Calculations with PBE, carried out in GPAW, gave the mean nearest-neighbour distance and surface energy of 13 films with (11-20) faces shown in the table.

```
crystal            crystal structure    film  mean nearest-neighbour distance (Å)  surface energy (J/m²)
Hg2TeSe(11-20)                  P3m1   6.9 Å                                2.702                   0.09
SnPbTe3(11-20)                   R3m   4.3 Å                                2.918                   0.17
ZnCd2TeSe2(11-20)               P3m1   8.8 Å                                2.567                   0.25
CoAgAs4(11-20)                  R-3m   4.2 Å                                2.403                   0.29
InTl(11-20)                     R-3m   5.2 Å                                3.400                   0.34
In2SbP(11-20)                    R3m   8.9 Å                                2.635                   0.36
Ga2InAs3(11-20)                 P3m1   6.3 Å                                2.516                   0.52
SrGe2(11-20)               CdI2 type  10.5 Å                                2.793                   0.57
Li2ZnSi3(11-20)                 P3m1   4.1 Å                                2.436                   0.73
Si2GeC(11-20)                    R3m   7.1 Å                                2.008                   1.10
Sc2SeC(11-20)                   R-3m   5.3 Å                                2.344                   1.63
TiSi3C4(11-20)                  P3m1   7.8 Å                                1.862                   2.16
MoP(11-20)                   WC type   8.1 Å                                2.422                   2.40
```

Among these crystals, the mean nearest-neighbour distance reached its maximum of 3.400 Å for InTl(11-20) and its minimum of 1.862 Å for TiSi3C4(11-20). When the crystals were compared pairwise, the one with the larger mean nearest-neighbour distance usually had the lower surface energy. For SrGe2(11-20) and CoAgAs4(11-20), the relation was reversed: SrGe2(11-20) had the larger mean nearest-neighbour distance (2.793 Å, compared with 2.403 Å), yet its surface energy (0.57 J/m²) was higher than that of CoAgAs4(11-20) (0.29 J/m²). Although the mean nearest-neighbour distance of Li2ZnSi3(11-20) (2.436 Å) was close to that of MoP(11-20) (2.422 Å), the surface energy differed markedly, at 0.73 J/m² against 2.40 J/m².